## A table of crystals of space group P3m1 and their volume per atom, formation energy and density of states near the Fermi level

This table covers 15 crystals of space group P3m1. Its columns show the volume per atom, formation energy and density of states near the Fermi level. Each value is the result of a calculation with PBEsol, done in VASP.

| crystal | volume per atom (Å³) | formation energy (eV/atom) | DOS within 0.2 eV of the Fermi level (states/eV per atom) |
|---|---|---|---|
| Al6CoIr3 | 14.98 | -0.678 | 0.576 |
| LuZnCuAs2 | 18.45 | -0.614 | 0.077 |
| Al3FePt4 | 14.35 | -0.535 | 0.529 |
| Ni2TeO | 14.76 | -0.266 | 0.905 |
| AlIn3PN3 | 16.23 | -0.191 | 0.095 |
| AlIn2As2N | 21.89 | -0.058 | 0.119 |
| Ga2InBiN2 | 18.17 | -0.057 | 0.207 |
| HfV2SiC4 | 11.79 | 0.003 | 0.661 |
| AlIn2BAs4 | 23.12 | 0.043 | 0.071 |
| BaSiSb2 | 33.99 | 0.045 | 0.857 |
| Cu2AgAu | 14.38 | 0.065 | 0.297 |
| InB3As2N2 | 12.27 | 0.120 | 0.066 |
| SiGe2Sn3 | 28.06 | 0.120 | 0.152 |
| Si3Ge4Pb | 23.40 | 0.155 | 0.116 |
| SiPbBi2 | 33.06 | 0.350 | 0.282 |

The density of states near the Fermi level and the formation energy vary here without a clear connection. Group the crystals by whether they contain arsenic. The 4 that do have a mean density of states near the Fermi level of 0.083 states/eV per atom. The others have 0.425 states/eV per atom.